**The work function and density of states near the Fermi level of films that contain nickel**

The table below lists the work function and density of states near the Fermi level of 7 films that contain nickel. I calculated all values with r2SCAN+rVV10 in the unnamed plane-wave code. The structures themselves come from an earlier relaxation with PBE.

| crystal | crystal structure | film | work function (eV) | DOS within 0.2 eV of the Fermi level (states/eV per atom) |
|---|---|---|---|---|
| NiRu5(100) | Pmn2_1 | 5.4 Å | 4.60 | 1.51 |
| HfNi4As2(001) | – | 8 Å, Ni at the surface | 4.70 | 0.79 |
| NiPtRu2(010) | C2/m | 6.7 Å | 4.80 | 1.64 |
| Fe3Co2Ni(11-20) | P-3m1 | 6.0 Å | 4.99 | 0.50 |
| Ni3RuN(010) | C2/m | 8.9 Å | 5.00 | 0.88 |
| FeNi(101) | P4/mmm | 12.3 Å | 5.01 | 0.72 |
| Co2NiSi6(100) | I4/mmm | 7.6 Å | 5.14 | 0.49 |

I see a general tendency for the work function to be smaller when the density of states near the Fermi level is higher. It is a tendency, not a law. NiPtRu2(010) and NiRu5(100) break the pattern. With 1.64 states/eV per atom, NiPtRu2(010) has the higher density of states near the Fermi level (against 1.51 states/eV per atom for NiRu5(100)), while its work function of 4.80 eV is larger than the 4.60 eV of NiRu5(100). NiPtRu2(010) has the highest density of states near the Fermi level here (1.64 states/eV per atom), while Co2NiSi6(100) sits at the other end with 0.49 states/eV per atom.